Density and volume per atom across crystals that contain lead

The table below lists the density and volume per atom of 8 crystals that contain lead, calculated with PBEsol in GPAW.

<table>
<tr><th>crystal</th><th>structure</th><th>density (g/cm³)</th><th>volume per atom (Å³)</th></tr>
<tr><td>TaSnPb2O6</td><td>P4/mmm</td><td>9.875</td><td>13.622</td></tr>
<tr><td>Fe3Pb</td><td>Fm-3m</td><td>11.269</td><td>13.805</td></tr>
<tr><td>CaZn2Pb2</td><td>P4/nmm</td><td>7.844</td><td>24.779</td></tr>
<tr><td>GePb</td><td>P3m1</td><td>8.796</td><td>26.413</td></tr>
<tr><td>Si4Sn5Pb7</td><td>P3m1</td><td>6.807</td><td>32.874</td></tr>
<tr><td>GeSn2Pb</td><td>I2_12_12_1</td><td>6.507</td><td>32.998</td></tr>
<tr><td>Cs2Pb2Br5Cl</td><td>I4/mmm</td><td>4.688</td><td>39.503</td></tr>
<tr><td>CsRbPb2I6</td><td>P4/mmm</td><td>4.765</td><td>48.585</td></tr>
</table>

- Sorting the table by volume per atom shows the density changing in the opposite direction in most cases, if not in all.
- Not every pair follows it, however. For Fe3Pb the volume per atom is 13.805 Å³ and for TaSnPb2O6 it is 13.622 Å³, so Fe3Pb has the larger volume per atom, but its density of 11.269 g/cm³ is higher than the 9.875 g/cm³ found for TaSnPb2O6.
- Since density is mean atomic mass over volume per atom, the heavier atoms of Fe3Pb, averaging 93.68 u compared with 81.01 u in TaSnPb2O6, outweigh its larger volume per atom and make it the denser crystal.
- No crystal here exceeds CsRbPb2I6 in volume per atom, and none falls below TaSnPb2O6, whose value of 13.622 Å³ compares with 48.585 Å³ for CsRbPb2I6.